The formation energy, volume per atom and density of crystals that contain sulfur

For 9 crystals that contain sulfur, the formation energy, volume per atom and density were calculated with PET-OMAD-S using UPET, and the results are given in the following table. No calculation was needed for the mean atomic mass, which was derived from the formula of each crystal. It should be kept in mind that calculations of this kind did not establish that each crystal could be prepared, and some existed only in theory.

| crystal | structure | mean atomic mass (u) | formation energy (eV/atom) | volume per atom (Å³) | density (g/cm³) |
|---|---|---|---|---|---|
| Mg4TeS3 | Pm-3m | 40.12 | -1.216 | 19.70 | 3.38 |
| Mg4Te2SeS | Cm | 57.93 | -1.044 | 28.48 | 3.38 |
| SiPbS3 | R3c | 66.29 | -0.451 | 26.65 | 4.13 |
| ScPb2SbS6 | Fm-3m | 77.35 | -0.438 | 23.38 | 5.49 |
| Ag2S | Pn-3m | 82.60 | 0.037 | 25.33 | 5.42 |
| Zn3Hg3TeS5 | P3m1 | 90.48 | -0.413 | 23.55 | 6.38 |
| GePbSeS | R3m | 97.72 | -0.378 | 23.63 | 6.87 |
| Cd4Te2SeS | P3m1 | 101.98 | -0.457 | 30.17 | 5.61 |
| ZnPb2SeS2 | I-4m2 | 103.81 | -0.396 | 29.18 | 5.91 |

Of the crystals in the table, Ag2S had the highest formation energy, at 0.037 eV/atom, and Mg4TeS3 the lowest, at -1.216 eV/atom. A higher formation energy was usually found in the crystals whose density was higher. This tendency did not hold for Zn3Hg3TeS5 and Ag2S. Although Zn3Hg3TeS5 had the higher density (6.38 g/cm³ against 5.42 g/cm³), its formation energy of -0.413 eV/atom was lower than the 0.037 eV/atom of Ag2S. Splitting the table gave a mean formation energy of -0.782 eV/atom for the 4 crystals that contain tellurium and of -0.325 eV/atom for the others.